Crystals of space group C2/m that contain silver: minimum optical phonon frequency, mean nearest-neighbour distance and density of states near the Fermi level

I calculated the minimum optical phonon frequency, mean nearest-neighbour distance and density of states near the Fermi level of 8 crystals of space group C2/m that contain silver with PBEsol in the unnamed plane-wave code, and the table below lists the results. I took the mean atomic mass from the formula, not from the calculations.

| crystal | min. optical phonon at Γ (cm⁻¹) | mean nearest-neighbour distance (Å) | DOS within 0.2 eV of the Fermi level (states/eV per atom) | mean atomic mass (u) |
|---|---|---|---|---|
| In5Ag2 | 29.6 | 3.06 | 0.4 | 113 |
| In3Ag2 | 33.9 | 2.90 | 0.3 | 112 |
| Al5Ag | 94.0 | 2.82 | 0.4 | 40 |
| TaAg5 | 71.5 | 2.79 | 0.4 | 120 |
| CoCuAg2 | 101.6 | 2.68 | 0.9 | 85 |
| AlCuAg | 76.7 | 2.63 | 0.2 | 66 |
| NiCuAg2Sn4 | 55.9 | 2.61 | 0.4 | 102 |
| Ag2Mo3 | 64.5 | 2.61 | 0.6 | 101 |

The minimum optical phonon frequency runs from 29.6 cm⁻¹ for In5Ag2 up to 101.6 cm⁻¹ for CoCuAg2. Crystals with a higher minimum optical phonon frequency mostly have a lower mean atomic mass, though not in every case. Compare TaAg5 and In3Ag2. The minimum optical phonon frequency of TaAg5 is higher (71.5 cm⁻¹ against 33.9 cm⁻¹), and still its mean atomic mass is higher (120 u against 112 u).